Listed below are 18 films that contain tantalum and their surface energy and mean nearest-neighbour distance, each computed in VASP with PBEsol.

| crystal | crystal structure | film | surface energy (J/m²) | mean nearest-neighbour distance (Å) |
|---|---|---|---|---|
| Ta3B4(010) | Immm | 8.2 Å | 4.06 | 2.0290 |
| Ta3CN2(010) | Ama2 | 4.5 Å | 3.81 | 1.9999 |
| TaW6(10-10) | R-3 | 6.8 Å | 3.79 | 2.6356 |
| TaNbN2(100) | Imm2 | 4.3 Å | 3.79 | 2.0730 |
| TaN(11-20) | WC type | 8.8 Å | 3.47 | 2.1448 |
| Ta2W(100) | Fmmm | 8.1 Å | 3.33 | 2.6425 |
| TaMo(110) | CsCl type | 18.1 Å | 2.95 | 2.7384 |
| TaNbP2(010) | Cm | 6.6 Å | 2.93 | 2.4451 |
| Ta3Si5Ge(001) | C2 | 19.8 Å | 2.62 | 2.5709 |
| TiTaRu2(110) | Heusler | 8.8 Å | 2.46 | 2.5979 |
| TaNb3(110) | Fm-3m | 11.6 Å | 2.39 | 2.7698 |
| TaNbAsP(010) | Pc | 14.3 Å | 2.26 | 2.5064 |
| TaNbSb2(010) | Imm2 | 9.3 Å | 1.97 | 2.7492 |
| TaNbC2(110) | P4/mmm | 4.5 Å | 1.93 | 2.1311 |
| TiTaSi4(100) | C2/m | 6.8 Å | 1.73 | 2.5486 |
| LiLa2TaO6(010) | P2_1/c | 8.6 Å | 1.09 | 2.0192 |
| ScTaO4(100) | I-4m2 | 5.9 Å | 1.04 | 1.9309 |
| TaAlO4(001) | C2/m | 12.3 Å | 0.89 | 1.8666 |

Of the crystals listed, TaNb3(110) has the largest mean nearest-neighbour distance, 2.7698 Å, and TaAlO4(001) has the smallest mean nearest-neighbour distance, 1.8666 Å. When the mean nearest-neighbour distance is compared with the surface energy across the table, no systematic trend emerges. Ta3CN2(010) and TaW6(10-10) have nearly the same surface energy (3.81 J/m² and 3.79 J/m²) but clearly different mean nearest-neighbour distances (1.9999 Å and 2.6356 Å).